Minimum direct gap, effective hole mass and density of crystals that contain mercury

We used VASP with PBEsol to calculate the minimum direct gap, effective hole mass and density of 14 crystals that contain mercury, and the table summarizes what came out.

```
crystal               minimum direct gap (eV)  hole mass (mₑ)  density (g/cm³)
Na2HgI4 (I-4)                            2.23           0.828              4.3
HgPdP4 (Pc)                              0.59           0.824              6.6
Zn6BeHgS8 (P3m1)                         1.21           0.742              4.6
Hg3Pb3TeSe2S3 (P31m)                     0.57           0.590              7.0
ZnHgPbS3 (P3m1)                          0.71           0.420              6.2
Be3HgSe2S2 (R3m)                         0.44           0.348              5.2
Mg5HgTe4Se2 (P3m1)                       0.57           0.311              4.4
Mg2BeCd2HgSe6 (Pm)                       1.02           0.277              5.2
MgHgS2 (R3m)                             0.70           0.266              5.0
Be2HgTe2Se (Imm2)                        0.94           0.219              6.4
MgHg2S3 (I-4m2)                          0.47           0.196              5.9
Zn3HgSe2S2 (Amm2)                        0.71           0.185              5.8
MgCd2HgSe4 (Cm)                          0.52           0.170              5.7
Zn5HgTe6 (Cm)                            0.81           0.151              6.2
```

Within this table, the minimum direct gap and the density show no clear relation to each other. At one end of the range sits Hg3Pb3TeSe2S3, whose density is 7.0 g/cm³, and at the other end sits Na2HgI4, with 4.3 g/cm³.